# Table of formation energy and density for crystals that contain potassium

I calculated the formation energy and density of 7 crystals that contain potassium with LAK in VASP, and the table below lists the results. Mean atomic masses follow from the formulas and are given here only for comparison.

```
crystal,structure,formation energy (eV/atom),mean atomic mass (u),density (g/cm³)
KHf2BiO6,I-42m,-2.9657,70.1,8.512
K2CaIN,P4/mmm,-0.6784,51.8,2.804
KCuCl3,cubic perovskite,-1.4455,41.8,3.056
KScTi2O6,Pmm2,-3.2951,27.6,3.598
KO,P-62m,-1.2573,27.5,2.555
KHF2,I4/mcm,-2.4761,19.5,2.538
K2MgH4,I4/mmm,-0.3752,15.2,1.643
```

Crystals with a higher formation energy mostly have a lower density, though not without exceptions. Compare K2CaIN with KHF2: the first has the higher formation energy (-0.6784 eV/atom against -2.4761 eV/atom) and still the higher density (2.804 g/cm³ against 2.538 g/cm³). Averaged over the 3 crystals that contain oxygen, the formation energy is -2.5060 eV/atom. For the rest it is -1.2438 eV/atom. I cannot tell from these calculations whether every one of these crystals can be made. Some are known only on paper.